All 12 films with (11-20) faces in the table were run through VASP with r2SCAN+rVV10 to obtain their density of states near the Fermi level and work function. For the structures, a prior r2SCAN relaxation was used.

```
crystal,crystal structure,film,DOS within 0.2 eV of the Fermi level (states/eV per atom),work function (eV)
AgAu(11-20),WC type,8.6 Å,0.3,4.60
ZnCuTe2(11-20),P3m1,6.2 Å,0.7,5.48
PdTe(11-20),NiAs type,12.5 Å,0.5,4.83
Y2C(11-20),R-3m,10.7 Å,0.8,2.86
MgZr(11-20),R-3m,10.6 Å,0.9,3.47
ZrTi2(11-20),P-6m2,11.7 Å,1.4,4.42
MoSiC2(11-20),P3m1,9.3 Å,0.3,4.60
SnC(11-20),R-3m,7.1 Å,0.2,4.10
SiGe2C(11-20),P3m1,5.3 Å,0.6,5.24
ScAuSi(11-20),P-6m2,8.4 Å,0.5,4.36
NbSi3C4(11-20),R3m,7.8 Å,0.2,4.37
NbAlN2(11-20),R-3m,8.7 Å,0.2,3.42
```

No clear relation between density of states near the Fermi level and work function shows up in this table.